For 9 crystals that contain rhodium, the Poisson's ratio, longitudinal speed of sound and volume per atom given in the table were obtained from PET-OMat-S calculations performed with UPET 0.3.1.

| crystal | Poisson's ratio | longitudinal speed of sound (km/s) | volume per atom (Å³) |
|---|---|---|---|
| Al2Ni3Cu2Rh (Fmm2) | 0.34 | 5.587 | 12.18 |
| CuRh (Cm) | 0.34 | 5.067 | 13.16 |
| Cu2RhIr (P3m1) | 0.30 | 4.947 | 13.32 |
| Al2CuRh (P4/mmm) | 0.34 | 5.672 | 13.45 |
| AlRhRuW (P4mm) | 0.28 | 5.744 | 14.26 |
| TiNbAl3RhRu4 (Amm2) | 0.29 | 6.338 | 14.39 |
| Pt2RhIr (P3m1) | 0.36 | 4.372 | 14.98 |
| Sc4FeCo3Rh4 (P2/m) | 0.32 | 5.198 | 15.24 |
| CdRhGe3 (I4mm) | 0.41 | 3.611 | 19.21 |

The Poisson's ratio is highest for CdRhGe3 (0.41) and lowest for AlRhRuW (0.28). The longitudinal speed of sound tends to decrease as the Poisson's ratio increases, so that crystals whose Poisson's ratio is higher mostly show a lower longitudinal speed of sound. This trend does not hold for every pair, however. Of Al2Ni3Cu2Rh and Cu2RhIr, Al2Ni3Cu2Rh has the higher Poisson's ratio (0.34 against 0.30), yet its longitudinal speed of sound (5.587 km/s) is higher than that of Cu2RhIr (4.947 km/s).